Computed formation energy and mean nearest-neighbour distance across crystals that contain zirconium

For 9 crystals that contain zirconium I computed the formation energy and mean nearest-neighbour distance with BLYP in SIESTA, and the results are collected in the table below.

```
crystal            structure  formation energy (eV/atom)  mean nearest-neighbour distance (Å)
Zr2HfPb3O9              Cmmm                      -2.661                               2.2554
ZrHfV4H8                 I-4                      -0.328                               1.8550
MgZrN2                  P3m1                      -1.625                               2.1250
ZrSnPb2O6               P4mm                      -2.062                               2.1906
PbZrO3      cubic perovskite                      -2.638                               2.2947
Ba2ZrTiO6             P4/mmm                      -3.514                               2.2279
ZrMo3N4                 P2/m                      -0.791                               2.2256
SrZrO3                I4/mcm                      -3.565                               2.2317
ZrHClO                  Pmm2                      -1.393                               1.7330
```

As a rough rule in this table, the mean nearest-neighbour distance is smaller for crystals whose formation energy is higher, although not every pair follows it. The trend breaks for PbZrO3 relative to Ba2ZrTiO6, where a higher formation energy (-2.638 eV/atom rather than -3.514 eV/atom) comes with a mean nearest-neighbour distance that is larger, namely 2.2947 Å rather than 2.2279 Å. Of all the entries, ZrHfV4H8 shows the highest formation energy (-0.328 eV/atom) and SrZrO3 the lowest (-3.565 eV/atom).

As with any calculation of this kind, it remains open whether all of these crystals can be made, and some of them exist only on paper.